# Results of a calculation of bulk modulus, lattice parameter a and longitudinal speed of sound for crystals of space group Pm that contain sulfur

We calculated the bulk modulus, lattice parameter a and longitudinal speed of sound of 8 crystals of space group Pm that contain sulfur with SevenNet-0 as implemented in SevenNet 0.13.0, and the table that follows reports the values obtained. The mean atomic mass listed for each crystal follows from its formula alone and does not come from the calculations.

<table>
<tr><th>crystal</th><th>bulk modulus (GPa)</th><th>a (Å)</th><th>mean atomic mass (u)</th><th>longitudinal speed of sound (km/s)</th></tr>
<tr><td>Cd4Te2SeS</td><td>36.9</td><td>7.777</td><td>101.98</td><td>3.09</td></tr>
<tr><td>Zr2Sn2Te3SeS4</td><td>22.7</td><td>7.508</td><td>84.16</td><td>2.68</td></tr>
<tr><td>Cd4Hg4SeS7</td><td>48.7</td><td>6.941</td><td>97.21</td><td>3.33</td></tr>
<tr><td>Mg3Zn2CdS6</td><td>57.9</td><td>6.915</td><td>42.37</td><td>5.33</td></tr>
<tr><td>BaTiSO2</td><td>63.7</td><td>5.003</td><td>49.85</td><td>4.73</td></tr>
<tr><td>Zn4Te2SeS</td><td>49.2</td><td>7.233</td><td>78.47</td><td>3.64</td></tr>
<tr><td>Mg4Te2SeS</td><td>39.5</td><td>7.532</td><td>57.93</td><td>4.29</td></tr>
<tr><td>Cd2SeSO8</td><td>52.8</td><td>4.985</td><td>38.65</td><td>4.13</td></tr>
</table>

A general tendency emerges from the data, in that a smaller lattice parameter a is usually found in crystals with a higher bulk modulus. An exception to the trend appears when Cd4Te2SeS is compared with Zr2Sn2Te3SeS4. The bulk modulus of Cd4Te2SeS, 36.9 GPa, is higher than that of Zr2Sn2Te3SeS4, 22.7 GPa, and still its lattice parameter a is larger, 7.777 Å against 7.508 Å. Splitting the table into the 4 crystals that contain tellurium and the rest, we obtain mean bulk modulus values of 37.1 GPa and 55.8 GPa, respectively. The bulk modulus spans a range from 22.7 GPa for Zr2Sn2Te3SeS4 up to 63.7 GPa for BaTiSO2.

Whether every one of these crystals can be made is not something these calculations reveal, and some of them exist only on paper.